In this experiment 13 crystals with the Heusler structure were calculated with SevenNet-l3i5 in SevenNet, and their elastic constant C11, mean nearest-neighbour distance and transverse speed of sound are set out below.

```
crystal  C11 (GPa)  mean nearest-neighbour distance (Å)  transverse speed of sound (km/s)
NaLi2Sb      41.21                                 2.96                               1.7
YInCu2      115.21                                 2.88                               1.9
MgNi2Sn     123.31                                 2.67                               1.7
Cr2CoPb     142.04                                 2.71                               1.7
FeRu2Bi     171.81                                 2.75                               0.6
FeRu2Pb     179.96                                 2.72                               1.7
TaFe2W      228.35                                 2.63                               1.4
NbAgRu2     250.55                                 2.75                               1.9
TiAlRu2     267.82                                 2.64                               2.4
TaAgRu2     270.98                                 2.75                               1.7
AlRu2Mo     306.82                                 2.65                               2.6
Ru2SiGe     316.38                                 2.59                               1.8
TaAlFe2     327.27                                 2.56                               2.7
```

NaLi2Sb shows the largest mean nearest-neighbour distance in the table (2.96 Å), TaAlFe2 the smallest (2.56 Å). On the whole, the elastic constant C11 is lower where the mean nearest-neighbour distance is larger. The tendency fails for NbAgRu2 relative to MgNi2Sn: the mean nearest-neighbour distance is larger for NbAgRu2 (2.75 Å, as against 2.67 Å), whereas the elastic constant C11 is higher (250.55 GPa, as against 123.31 GPa).